Data set: densities of states near the Fermi level of crystals that contain scandium

We calculate the densities of states near the Fermi level of 13 crystals that contain scandium with r2SCAN+rVV10, running VASP, and collect the results in this table. We take the crystal structures from relaxations carried out with r2SCAN. Unlike the other columns, the mean atomic mass follows from the formula rather than from the calculations.

```
crystal    structure  DOS within 0.2 eV of the Fermi level (states/eV per atom)  mean atomic mass (u)
Sc2AlGa       P4/mmm                                                      0.392                 46.65
ScAs2S4I      P4/mmm                                                      0.286                 56.24
ScH2        fluorite                                                      0.223                 15.66
LaSc2TiO6         R3                                                      0.595                 37.27
ScSb2S4I      P4/mmm                                                      0.209                 67.95
Sc2GaCu       P4/mmm                                                      0.719                 55.80
ScAuSi         P-6m2                                                      0.300                 90.00
YScGa2N4        Cmmm                                                      0.072                 41.17
ScCd3       P6_3/mmc                                                      0.553                 95.55
ScBP2          P-3m1                                                      0.238                 29.43
LiSc2Pt      Heusler                                                      0.744                 72.98
KScPb2Se6       Amm2                                                      0.170                 97.23
Sc2InB2N5       Immm                                                      0.087                 29.64
```

The density of states near the Fermi level ranges from 0.072 states/eV per atom for YScGa2N4 to 0.744 states/eV per atom for LiSc2Pt. The mean atomic mass and the density of states near the Fermi level show no clear relation in this table. ScAs2S4I and Sc2GaCu match closely in mean atomic mass (56.24 u against 55.80 u) and still differ clearly in density of states near the Fermi level (0.286 states/eV per atom against 0.719 states/eV per atom).